This table gives calculated values of the mean nearest-neighbour distance, band gap and layer spacing for 10 sheets that contain selenium. All values come from PBE+D3(BJ) calculations run in the unnamed code.

```
crystal        form  mean nearest-neighbour distance (Å)  band gap (eV)  layer spacing (Å)
Pt2TeSe3   3 layers                               2.5669           0.00              9.766
Sb4Te3Se3  3 layers                               2.8786           0.23              9.728
In2SeS     3 layers                               2.5978           0.98              8.226
As2Se3     4 layers                               2.5344           0.63              6.606
ZrTiTeSe3  5 layers                               2.6184           0.00              6.180
ZrSnSe4    2 layers                               2.6926           0.00              6.099
GeSeS      2 layers                               2.4726           0.00              5.876
Ni2TeSe    3 layers                               2.3977           0.00              5.499
PtSe2      5 layers                               2.5227           0.00              4.867
PtSeS      2 layers                               2.4470           0.35              4.859
```

In most cases, the crystals whose layer spacing is larger are also those whose mean nearest-neighbour distance is larger. One exception is Pt2TeSe3, whose layer spacing of 9.766 Å is larger than the 6.099 Å of ZrSnSe4, whilst its mean nearest-neighbour distance, 2.5669 Å, is smaller than 2.6926 Å.